The table lists the volume per atom and maximum atomic spin moment of 11 crystals of space group P6_3/mmc, as calculated with PBEsol in VASP. The mean atomic mass follows from the composition and is therefore not a calculated result.

```
crystal   volume per atom (Å³)  mean atomic mass (u)  max. spin moment of an atom (μB)
Mn3Si                   10.935                 48.22                              1.31
MnZn3                   13.237                 62.77                              3.00
MnAlPt                  14.075                 92.33                              3.18
Ga2Cu4O7                10.873                 38.89                              0.44
V3Si                    12.814                 45.23                              0.11
VBeN2                    7.470                 21.99                              0.50
EuAgSb                  25.127                127.20                              6.59
CoPd3                   13.739                 94.55                              2.07
CoCu3                   11.139                 62.39                              1.31
MnNiGe                  11.986                 62.09                              2.59
Ta3VC2                  12.990                102.97                              0.93
```

As a rule, crystals whose mean atomic mass is higher also have a larger volume per atom. The tendency is not followed by CoCu3 and V3Si. Although the mean atomic mass of CoCu3 is higher (62.39 u against 45.23 u), its volume per atom is smaller than that of V3Si (11.139 Å³ against 12.814 Å³). Among the crystals listed, EuAgSb has the largest volume per atom, at 25.127 Å³, and VBeN2 the smallest, at 7.470 Å³.